The mean nearest-neighbour distances of crystals of space group P-6m2

This table gives the mean nearest-neighbour distances of 8 crystals of space group P-6m2. The figures were calculated, using rev-vdW-DF2 within VASP. Bear in mind that the mean atomic mass is a property of the formula alone and not an output of the calculations.

```
crystal	mean atomic mass (u)	mean nearest-neighbour distance (Å)
Ga2PN	46.1	2.11
MoPI	84.6	2.62
Re2SeS3	91.3	2.43
ZnPbSeS	95.9	2.53
CdSnTe2	121.6	2.88
HgSnTeSe	131.5	2.81
ZnPbTe2	131.9	2.79
TaBiTe4	150.1	2.98
```

The mean nearest-neighbour distance and the mean atomic mass tend to rise together: a larger mean nearest-neighbour distance mostly goes with a higher mean atomic mass. The trend does not hold for CdSnTe2 and ZnPbTe2. Although the mean nearest-neighbour distance of CdSnTe2 is larger (2.88 Å against 2.79 Å), its mean atomic mass of 121.6 u is lower than the 131.9 u of ZnPbTe2. For the mean nearest-neighbour distance, the extremes are TaBiTe4 (2.98 Å) and Ga2PN (2.11 Å), the former being the largest and the latter the smallest.